Young's modulus and mean nearest-neighbour distance for a set of crystals of space group R3m that contain phosphorus

Given: the Young's modulus and mean nearest-neighbour distance of 8 crystals of space group R3m that contain phosphorus, as calculated with SevenNet-0 in SevenNet 0.13.0.

```
crystal     Young's modulus (GPa)  mean nearest-neighbour distance (Å)
Ga5SbAs2P2                   65.1                                2.441
Al3In5P8                     76.1                                2.466
Al2PN                        93.6                                2.012
B8AsP3N4                    216.5                                1.678
In5SbAs2P2                   41.8                                2.638
Al5SbAs2P2                   82.0                                2.434
In2SbP                       32.1                                2.653
Al2Ga5As6P                   76.0                                2.461
```

The highest Young's modulus belongs to B8AsP3N4, at 216.5 GPa, and the lowest Young's modulus to In2SbP, at 32.1 GPa. As a tendency, the mean nearest-neighbour distance is smaller where the Young's modulus is higher. The tendency does not hold for Al3In5P8 against Ga5SbAs2P2. With a Young's modulus of 76.1 GPa against 65.1 GPa, Al3In5P8 still has a mean nearest-neighbour distance of 2.466 Å, which is larger than the 2.441 Å of Ga5SbAs2P2.

Calculations of this kind do not establish that all these crystals can be made, and some are known only on paper.